Mean nearest-neighbour distance and density of states near the Fermi level of films that contain silicon

Here is a table of 18 films that contain silicon with their mean nearest-neighbour distance and density of states near the Fermi level, all calculated with PBE in the unnamed code.

```json
[
  {"crystal": "ZrHfSi2(010)", "crystal structure": "–", "film": "11 Å, Zr at the surface", "mean nearest-neighbour distance (Å)": 2.574, "DOS within 0.2 eV of the Fermi level (states/eV per atom)": 0.7},
  {"crystal": "W2MoSi4Ge2(010)", "crystal structure": "Imm2", "film": "19.6 Å", "mean nearest-neighbour distance (Å)": 2.603, "DOS within 0.2 eV of the Fermi level (states/eV per atom)": 0.4},
  {"crystal": "PdPtSiGe(010)", "crystal structure": "P2_1/m", "film": "7.2 Å", "mean nearest-neighbour distance (Å)": 2.416, "DOS within 0.2 eV of the Fermi level (states/eV per atom)": 0.4},
  {"crystal": "TiVSi4(010)", "crystal structure": "Amm2", "film": "7.0 Å", "mean nearest-neighbour distance (Å)": 2.453, "DOS within 0.2 eV of the Fermi level (states/eV per atom)": 0.5},
  {"crystal": "VMo3Si2Ge2(100)", "crystal structure": "–", "film": "10 Å, V at the surface", "mean nearest-neighbour distance (Å)": 2.504, "DOS within 0.2 eV of the Fermi level (states/eV per atom)": 0.8},
  {"crystal": "CoNiSi3Ge(11-20)", "crystal structure": "R3m", "film": "3.9 Å", "mean nearest-neighbour distance (Å)": 2.311, "DOS within 0.2 eV of the Fermi level (states/eV per atom)": 0.5},
  {"crystal": "SiGe2Pb(11-20)", "crystal structure": "P3m1", "film": "6.3 Å", "mean nearest-neighbour distance (Å)": 2.515, "DOS within 0.2 eV of the Fermi level (states/eV per atom)": 0.4},
  {"crystal": "CaSiGe(11-20)", "crystal structure": "R3m", "film": "11.8 Å", "mean nearest-neighbour distance (Å)": 2.626, "DOS within 0.2 eV of the Fermi level (states/eV per atom)": 0.2},
  {"crystal": "Ta4Nb2SiC5(100)", "crystal structure": "–", "film": "10 Å, Nb at the surface", "mean nearest-neighbour distance (Å)": 2.169, "DOS within 0.2 eV of the Fermi level (states/eV per atom)": 0.4},
  {"crystal": "HfSi2(110)", "crystal structure": "–", "film": "11 Å, Hf at the surface", "mean nearest-neighbour distance (Å)": 2.528, "DOS within 0.2 eV of the Fermi level (states/eV per atom)": 0.4},
  {"crystal": "Pt2Si3(0001)", "crystal structure": "P6_3/mmc", "film": "12.1 Å", "mean nearest-neighbour distance (Å)": 2.448, "DOS within 0.2 eV of the Fermi level (states/eV per atom)": 0.3},
  {"crystal": "WMoSi2Ge2(010)", "crystal structure": "Cm", "film": "4.9 Å", "mean nearest-neighbour distance (Å)": 2.567, "DOS within 0.2 eV of the Fermi level (states/eV per atom)": 0.7},
  {"crystal": "NiPtSi2(100)", "crystal structure": "Pmn2_1", "film": "7.0 Å", "mean nearest-neighbour distance (Å)": 2.320, "DOS within 0.2 eV of the Fermi level (states/eV per atom)": 0.4},
  {"crystal": "Ba3Al2Si2(010)", "crystal structure": "Immm", "film": "5.1 Å", "mean nearest-neighbour distance (Å)": 2.825, "DOS within 0.2 eV of the Fermi level (states/eV per atom)": 1.0},
  {"crystal": "Ni4Si2GeSn(010)", "crystal structure": "–", "film": "12 Å, Sn at the surface", "mean nearest-neighbour distance (Å)": 2.322, "DOS within 0.2 eV of the Fermi level (states/eV per atom)": 0.4},
  {"crystal": "ZrHf2NbSi4(010)", "crystal structure": "–", "film": "11 Å, Nb at the surface", "mean nearest-neighbour distance (Å)": 2.559, "DOS within 0.2 eV of the Fermi level (states/eV per atom)": 0.7},
  {"crystal": "LaIrSi3(100)", "crystal structure": "I4mm", "film": "8.6 Å", "mean nearest-neighbour distance (Å)": 2.532, "DOS within 0.2 eV of the Fermi level (states/eV per atom)": 0.5},
  {"crystal": "Mn2CoSi(110)", "crystal structure": "F-43m", "film": "4.0 Å", "mean nearest-neighbour distance (Å)": 2.410, "DOS within 0.2 eV of the Fermi level (states/eV per atom)": 0.8}
]
```

Ba3Al2Si2(010) has the largest mean nearest-neighbour distance, at 2.825 Å, while Ta4Nb2SiC5(100) has the smallest, at 2.169 Å. Comparing the density of states near the Fermi level with the mean nearest-neighbour distance across the table, no obvious trend shows up.